Band gap, ionisation energy and electron affinity of films with (0001) faces

The table below lists band gap, ionisation energy and electron affinity for 10 films with (0001) faces, calculated with LAK in VASP. The structures had been relaxed with PBEsol beforehand.

```
crystal        crystal structure                               film  band gap (eV)  ionisation energy (eV)  electron affinity (eV)
SiO2(0001)                P3_121                             12.7 Å          4.257                     8.8                   4.505
GeO2(0001)                P3_121                              9.5 Å          4.330                     8.7                   4.415
Al2O3(0001)                 R-3c                              8.7 Å          5.617                     7.1                   1.520
Gd2SeO2(0001)                  –            12 Å, Se at the surface          1.416                     6.7                   5.268
Si3N4(0001)               P6_3/m                              5.8 Å          2.919                     6.4                   3.516
Ge4Br(0001)                    –  13 Å, H-capped, Br at the surface          0.742                     5.7                   4.914
Mg3P2(0001)                P-3m1                             13.0 Å          2.361                     4.0                   1.675
C(0001)                 P6_3/mmc                   14.6 Å, H-capped          2.734                     3.2                   0.501
Ba3GaN3(0001)             P6_3/m                             14.2 Å          0.761                     3.0                   2.195
Na3Bi(0001)             P6_3/mmc                             19.3 Å          0.152                     2.8                   2.683
```

Crystals with a higher ionisation energy tend to have a larger band gap as well, though not without exceptions. The tendency breaks for SiO2(0001) and Al2O3(0001). Although the ionisation energy of SiO2(0001) (8.8 eV) is higher than that of Al2O3(0001) (7.1 eV), the band gap of SiO2(0001) (4.257 eV) is smaller than that of Al2O3(0001) (5.617 eV).

Gd2SeO2(0001) and C(0001) are another exception: Gd2SeO2(0001) has the higher ionisation energy (6.7 eV against 3.2 eV), yet its band gap is smaller (1.416 eV against 2.734 eV). The band gap of Al2O3(0001) is the largest in the set (5.617 eV), and that of Na3Bi(0001) is the smallest (0.152 eV).